Calculated values of effective electron mass and minimum direct gap for 7 crystals of four elements follow. Method: M11-L. Program: VASP 6.6.1. The crystal structures were relaxed beforehand with r2SCAN. The mean atomic mass is taken from the formula, not from any calculation.

```json
[
  {"crystal": "CsKNb2O6", "structure": "R3m", "mean atomic mass (u)": 45, "electron mass (mₑ)": 1.7, "minimum direct gap (eV)": 3.21},
  {"crystal": "KLiNb2O6", "structure": "R3m", "mean atomic mass (u)": 33, "electron mass (mₑ)": 0.9, "minimum direct gap (eV)": 2.98},
  {"crystal": "RbKNb2O6", "structure": "R3m", "mean atomic mass (u)": 41, "electron mass (mₑ)": 1.0, "minimum direct gap (eV)": 2.85},
  {"crystal": "Zn2BeSeS2", "structure": "P3m1", "mean atomic mass (u)": 47, "electron mass (mₑ)": 0.2, "minimum direct gap (eV)": 2.21},
  {"crystal": "MgZn2SeS2", "structure": "P3m1", "mean atomic mass (u)": 50, "electron mass (mₑ)": 0.2, "minimum direct gap (eV)": 1.98},
  {"crystal": "Zn3CdSe2S2", "structure": "P3m1", "mean atomic mass (u)": 66, "electron mass (mₑ)": 0.2, "minimum direct gap (eV)": 1.68},
  {"crystal": "Zn3HgSe2S2", "structure": "P3m1", "mean atomic mass (u)": 77, "electron mass (mₑ)": 0.1, "minimum direct gap (eV)": 1.26}
]
```

- The effective electron mass ranges from 0.1 mₑ for Zn3HgSe2S2 to 1.7 mₑ for CsKNb2O6.
- As a rule, the effective electron mass is larger where the minimum direct gap is larger.
- Against this, KLiNb2O6 has a larger minimum direct gap than RbKNb2O6 (2.98 eV against 2.85 eV) but a smaller effective electron mass (0.9 mₑ against 1.0 mₑ).